The distance to the site's neighbours and change in volume per atom of 11 tin-doped crystals that contain bismuth were calculated with r2SCAN in the unnamed code, and the results are collected in the following table.

```
crystal	crystal structure	defect	mean distance to neighbours (Å)	change in volume (%)
Cu3BiSe4	I-42m	Sn-doped, cell of 32 atoms	2.5966	-1.1
La4BiSb	I4mm	Sn-doped, cell of 30 atoms	3.4092	0.4
Bi	R-3m	Sn-doped, cell of 32 atoms	3.2891	-0.2
LaBi2IO4	P4/mmm	Sn-doped, cell of 32 atoms	2.1546	-0.8
YScPt2Bi2	P-4m2	Sn-doped, cell of 24 atoms	2.7501	-0.5
Sc2BiP	P6_3/mmc	Sn-doped, cell of 32 atoms	3.0130	-0.6
V3Bi3N8	Pm	Sn-doped, cell of 28 atoms	2.0564	0.7
InAg2BiS4	Pmn2_1	Sn-doped, cell of 32 atoms	2.5254	0.6
SrAgBiSe3	P2_1/m	Sn-doped, cell of 24 atoms	2.9025	-0.8
La2BiO2	I4/mmm	Sn-doped, cell of 25 atoms	3.9386	0.3
LiRuBi2O6	P2_1/c	Sn-doped, cell of 40 atoms	2.3623	-0.1
```

No crystal in the table exceeds the distance to the site's neighbours of Sn-doped La2BiO2 (3.9386 Å), and none falls below that of Sn-doped V3Bi3N8 (2.0564 Å). Change in volume per atom and distance to the site's neighbours do not appear to be related in any clear way here.